The table lists the density, effective electron mass and volume per atom of 9 crystals of space group I-4m2, calculated with rSCAN in VASP. The mean atomic mass is not a calculated result. It follows from the formula.

| crystal | density (g/cm³) | electron mass (mₑ) | volume per atom (Å³) | mean atomic mass (u) |
|---|---|---|---|---|
| HfGeO4 | 7.192 | 0.51 | 12.1 | 53 |
| Si4GeSn | 3.694 | 0.28 | 22.8 | 51 |
| Al3Sb2As | 4.064 | 0.18 | 27.2 | 67 |
| MgCd2Te2S | 4.762 | 0.16 | 31.2 | 89 |
| Si3Ge5Sn2 | 4.709 | 0.15 | 24.1 | 68 |
| MgCd4Se5 | 5.098 | 0.12 | 28.3 | 87 |
| AlGa2As3 | 4.738 | 0.08 | 22.9 | 65 |
| Cd4HgSe5 | 5.976 | 0.06 | 29.0 | 105 |
| AlGa2Sb3 | 5.051 | 0.05 | 29.1 | 89 |

As a rule, a larger effective electron mass goes with a lower mean atomic mass, though not in every case. Compare MgCd2Te2S with AlGa2As3: effective electron mass 0.16 mₑ against 0.08 mₑ, mean atomic mass 89 u against 65 u. The effective electron mass of MgCd2Te2S is larger, yet its mean atomic mass is higher. The mean effective electron mass is 0.31 mₑ among the 3 crystals that contain germanium and 0.11 mₑ among the rest. Of all entries, HfGeO4 has the largest effective electron mass, at 0.51 mₑ, and AlGa2Sb3 the smallest, at 0.05 mₑ.